### Density and lattice parameter a of crystals of space group P-62m that contain palladium

Each of the 9 crystals of space group P-62m that contain palladium in the table has its density and lattice parameter a listed, as calculated with PET-MAD-S 1.6 in UPET 0.3.1.

| crystal | density (g/cm³) | a (Å) |
|---|---|---|
| YAlPd | 6.133 | 7.2279 |
| TiPdGe | 8.085 | 6.5446 |
| LaInPd | 8.251 | 7.7414 |
| Pd2Si | 9.432 | 6.4625 |
| NiPdAs | 9.608 | 6.1716 |
| Pd2As | 10.138 | 6.6350 |
| Pd6SiGe2 | 10.197 | 6.6147 |
| Pd2Ge | 10.498 | 6.6583 |
| LuInPd | 10.632 | 7.6443 |

For the lattice parameter a, the two ends of the table are NiPdAs at 6.1716 Å and LaInPd at 7.7414 Å. The lattice parameters a do not follow the densities in any recognisable pattern.